**Computed elastic constant C33, elastic constant C44 and formation energy for crystals of space group P3m1**

This table covers 9 crystals of space group P3m1. The elastic constant C33, elastic constant C44 and formation energy shown for each were computed with LDA, and the runs were done in SIESTA 5.4.2.

```
crystal	C33 (GPa)	C44 (GPa)	formation energy (eV/atom)
InAlN2	344.2	62	-1.03
MgBeO2	307.2	45	-2.84
ZnCdO2	220.5	18	-1.46
Ga2CS	178.9	37	-0.11
ZnCd2Se3	105.8	13	-0.48
LiGaS2	72.2	13	-1.04
NaLi5Bi2	60.9	14	-0.54
Be2AsI	59.5	11	-0.16
HfSnSe3S	55.0	15	-0.92
```

Crystals with a higher elastic constant C44 mostly have a higher elastic constant C33 as well, though the trend is not strict. Compare HfSnSe3S and ZnCd2Se3. The elastic constant C44 is higher for HfSnSe3S (15 GPa against 13 GPa), but the elastic constant C33 of HfSnSe3S is lower (55.0 GPa against 105.8 GPa), contrary to the trend. In this table, InAlN2 has the highest elastic constant C44, at 62 GPa, and Be2AsI the lowest, at 11 GPa.